### Crystals that contain sulfur: band gaps

Here we look at 12 crystals that contain sulfur. The table shows their band gaps. We calculated these values with revPBE, using FLEUR. All structures had been relaxed in advance. That relaxation used PBE+D3(BJ), a different method. One column is different from the others. The mean atomic mass comes from the formula, not from the calculations.

```
crystal,mean atomic mass (u),band gap (eV)
ReWTe2S2 (P-6m2),114.89,0.00
ScBiTe2S (R3m),108.24,0.34
HfPtSe3S (Pm),107.09,0.00
ReMoTe2S2 (P-6m2),100.25,0.00
TaReSe2S2 (P3m1),98.20,0.00
In4TeSe2S (P3m1),97.11,0.24
WMoSe3S (P3m1),91.46,0.76
MoTeS (R3m),85.20,0.36
Mo2Se3S (P3m1),76.81,0.69
W3MoS8 (P-6m2),75.33,0.85
Ga4TeSe2S (P3m1),74.56,0.44
SnS2 (CdI2 type),60.94,1.26
```

Take the 3 crystals that contain rhenium. Their band gap averages 0.00 eV. The other crystals average 0.55 eV. There is a tendency in the table. Crystals with a larger band gap generally show a lower mean atomic mass. It holds for most crystals, but not necessarily for all. Be careful with this trend. For ScBiTe2S, the band gap is 0.34 eV and the mean atomic mass is 108.24 u. For TaReSe2S2, the band gap is 0.00 eV and the mean atomic mass is 98.20 u. Here the larger band gap comes with a mean atomic mass that is higher.

With revPBE, calculated band gaps usually come out smaller than measured values. One caution applies here. Some of these crystals exist only on paper. Calculations of this kind do not tell us whether all of them can be made.